# Elastic constant C44, transverse speed of sound and maximum zone-centre phonon frequency without LO shift of crystals of space group R3m

The table holds the elastic constant C44, transverse speed of sound and maximum zone-centre phonon frequency without LO shift of 9 crystals of space group R3m. All values are my own calculations with MACE-MPA-0+D3(BJ), run in MACE 0.3.16.

| crystal | C44 (GPa) | transverse speed of sound (km/s) | max. phonon at Γ, no LO shift (cm⁻¹) |
|---|---|---|---|
| ScZnAlO4 | 50.57 | 2.523 | 751 |
| MgZn4O5 | 35.60 | 2.876 | 566 |
| NbCu3Te3Se | 21.80 | 1.915 | 287 |
| NbAu3Te3Se | 15.90 | 1.302 | 242 |
| NbAg3Te3Se | 13.56 | 1.420 | 256 |
| InCdSbS | 12.69 | 1.626 | 269 |
| Bi3Sb5 | 11.66 | 1.174 | 133 |
| AgBiPI | 9.54 | 1.077 | 212 |
| LiBrO3 | 4.98 | 1.721 | 717 |

I see the transverse speed of sound and the maximum zone-centre phonon frequency without LO shift rising together in most cases: a crystal with a higher transverse speed of sound usually has a higher maximum zone-centre phonon frequency without LO shift. MgZn4O5 does not fit this: its transverse speed of sound is higher than that of ScZnAlO4 (2.876 km/s against 2.523 km/s), yet its maximum zone-centre phonon frequency without LO shift is lower (566 cm⁻¹ against 751 cm⁻¹).

Mean transverse speed of sound: 2.373 km/s over the 3 crystals that contain oxygen, 1.419 km/s over the rest. The highest transverse speed of sound here belongs to MgZn4O5, at 2.876 km/s. At the other end is AgBiPI, with 1.077 km/s.